The 9 crystals of three elements below are listed with their transverse speed of sound and formation energy, computed by PET-OMat-S in UPET.

| crystal | structure | transverse speed of sound (km/s) | formation energy (eV/atom) |
|---|---|---|---|
| Ni5AuSn6 | R-3 | 1.96 | -0.234 |
| Pd5PtSi3 | Amm2 | 2.28 | -0.705 |
| AlCu3Pt4 | I4/mmm | 2.04 | -0.443 |
| Ni2BC | Amm2 | 2.88 | 0.178 |
| Pb3SeS2 | P-3m1 | 1.82 | -0.555 |
| ZrTiAl6 | P4/nmm | 4.44 | -0.429 |
| CaMg2N2 | P-3m1 | 5.01 | -0.843 |
| Pb5SeS4 | C2/m | 1.85 | -0.553 |
| MgCo4S6 | R-3 | 3.46 | -0.465 |

Within this set, the transverse speed of sound gives no useful indication of the formation energy. The formation energy ranges from -0.843 eV/atom for CaMg2N2 to 0.178 eV/atom for Ni2BC.